I computed the mean nearest-neighbour distance and formation energy of 10 crystals that contain nitrogen at the PET-MAD-S 1.6 level with UPET, and the table below summarizes the values.

```
crystal,mean nearest-neighbour distance (Å),formation energy (eV/atom)
Al4GaBN6 (Cm),1.788,-1.260
Al2Ga2SbN3 (Pm),1.972,-0.540
InBN2 (R-3m),2.015,0.854
YAl3N4 (Pmmm),2.071,-1.331
AlGaSbN (P3m1),2.100,-0.140
Sc4AlN5 (R-3m),2.189,-2.043
YSc3AlN5 (R3m),2.224,-1.939
Hf2CN (P-6m2),2.260,-1.408
Sc4In3N7 (R-3m),2.263,-1.241
ZrInCN (P4/mmm),2.303,-0.328
```

The mean nearest-neighbour distance ranges from 1.788 Å for Al4GaBN6 to 2.303 Å for ZrInCN. For these crystals, knowing the mean nearest-neighbour distance says little about the formation energy.